### Values of band gaps in crystals of space group Cm that contain oxygen

For 18 crystals of space group Cm that contain oxygen, we calculated the band gaps with LDA, using CP2K 2026.2. The results are collected in the table below. The crystal structures had been relaxed with r2SCAN before these calculations. The mean atomic mass in the table is not a calculated quantity. It follows directly from the chemical formula.

```
crystal,band gap (eV),mean atomic mass (u)
LaY5Al2O12,4.299,41.5
LaYO3,3.342,55.2
LaY2Sc3O9,3.174,39.7
LaYSc3BiO9,3.092,47.7
LaSc3Bi2O9,2.145,55.7
Mg5CdO6,1.941,27.5
MnH4BrClO2,1.917,22.9
Mg4ZnCdO6,1.728,30.9
Mg3Zn2CdO6,1.388,34.3
AlGaIn2O6,1.343,42.2
MgZnGe2O4,1.151,37.4
CaMg2ZnCd2O6,1.146,39.6
MgZn4S2O3,0.656,39.8
Mg3Zn3Cd2O8,0.540,38.9
MgZn3Cd2O6,0.411,45.1
Zn5CdO6,0.354,44.6
MgHg7O8,0.180,97.3
MgCu7O8,0.000,37.3
```

Looking at the band gap, the largest value belongs to LaY5Al2O12 (4.299 eV) and the smallest to MgCu7O8 (0.000 eV). We find no clear relation between the mean atomic mass and the band gap in this table. The 4 crystals that contain yttrium have a mean band gap of 3.477 eV, compared with 1.064 eV for the rest. With a nearly equal mean atomic mass (39.7 u versus 39.8 u), LaY2Sc3O9 and MgZn4S2O3 still have a markedly different band gap, 3.174 eV versus 0.656 eV.